The table covers 17 crystals of space group R-3m. Its columns give the mean nearest-neighbour distance and Fermi velocity, computed with PBEsol in VASP 6.6.1.

| crystal | mean nearest-neighbour distance (Å) | mean Fermi velocity (×10⁵ m/s) |
|---|---|---|
| TiVC2 | 2.09 | 4.21 |
| Co2PF | 2.22 | 2.65 |
| Hf2CO | 2.25 | 7.24 |
| YZrN2 | 2.31 | 8.38 |
| MnFe | 2.42 | 3.17 |
| CoNi | 2.44 | 3.41 |
| CrNi3 | 2.45 | 2.47 |
| CoRu3 | 2.58 | 4.50 |
| MnRu3 | 2.58 | 2.70 |
| CuRu | 2.61 | 4.04 |
| ZnPt | 2.64 | 6.80 |
| RhRu3 | 2.65 | 5.72 |
| CaHfAs2 | 2.76 | 6.40 |
| GaCuTe2 | 2.76 | 7.45 |
| LiDySe2 | 2.80 | 0.55 |
| GaHgTe2 | 2.91 | 10.37 |
| ThGa | 3.06 | 5.20 |

Knowing the mean nearest-neighbour distance of a crystal here does not help to guess its Fermi velocity. The largest mean nearest-neighbour distance belongs to ThGa, with 3.06 Å. The smallest mean nearest-neighbour distance belongs to TiVC2, with 2.09 Å. A near match in mean nearest-neighbour distance (2.22 Å for Co2PF, 2.25 Å for Hf2CO) does not mean a near match in Fermi velocity. Here it is 2.65 ×10⁵ m/s against 7.24 ×10⁵ m/s.